Crystals of space group I4/mmm: calculated net spin moment per atom and volume per atom

The following table contains calculated values of the net spin moment per atom and volume per atom for 9 crystals of space group I4/mmm. The calculations were performed in VASP 6.6.1 with PBE.

| crystal | net moment per atom (μB) | volume per atom (Å³) |
|---|---|---|
| Fe3Pt2 | 1.8 | 13.48 |
| EuNi2As2 | 1.4 | 17.12 |
| Mn4Cr4Ge7 | 1.2 | 14.16 |
| Zr3Mn4Si6 | 0.6 | 15.20 |
| Lu2Mn5Ga9 | 0.4 | 15.88 |
| LaIn7Co2 | 0.1 | 23.01 |
| V4Ni4Si5P2 | 0.0 | 12.25 |
| Y2Ga10Fe | 0.0 | 19.08 |
| Sc4Co4Si2Ge5 | 0.0 | 14.94 |

A mean net spin moment per atom of 0.2 μB is obtained for the 3 crystals that contain silicon, against 0.8 μB for all others. From these data, no systematic connection between volume per atom and net spin moment per atom can be identified.